# Calculated energy above the bulk and mean nearest-neighbour distance of sheets that contain selenium

For this exercise, the energy above the bulk and mean nearest-neighbour distance of 14 sheets that contain selenium were calculated with PET-OMat-S+D3(BJ), using UPET, and collected in the table below.

```
crystal,form,energy above the bulk (J/m²),mean nearest-neighbour distance (Å)
Ga3Se2S,single layer,0.3,2.4095
Ga2TeSe,single layer,0.3,2.5158
GaIn3Se3S,3 layers,0.3,2.5453
Sb4Te2SeS3,single layer,0.3,2.7770
Hf2Sn2Se5S3,single layer,0.4,2.6181
Bi2Sb4Te3Se6,single layer,0.4,2.8750
SbAsTeSe2,3 layers,0.4,2.7806
Bi2Te2Se,single layer,0.4,3.0521
InSb3Te3Se3,single layer,0.4,2.8462
ZrHfSe3S,single layer,0.4,2.6105
Hf3Se5S,2 layers,0.4,2.6210
ScInSe3,3 layers,0.5,2.5954
TiPtSnSe6,2 layers,0.5,2.5542
W2TeSe3,single layer,0.6,2.5704
```

Of all entries, Bi2Te2Se had the largest mean nearest-neighbour distance (3.0521 Å) and Ga3Se2S the smallest mean nearest-neighbour distance (2.4095 Å). Knowing the mean nearest-neighbour distance of a crystal in this set did not tell us much about its energy above the bulk. For GaIn3Se3S and TiPtSnSe6, the mean nearest-neighbour distance hardly differed (2.5453 Å against 2.5542 Å), yet the energy above the bulk was 0.3 J/m² for the first and 0.5 J/m² for the second.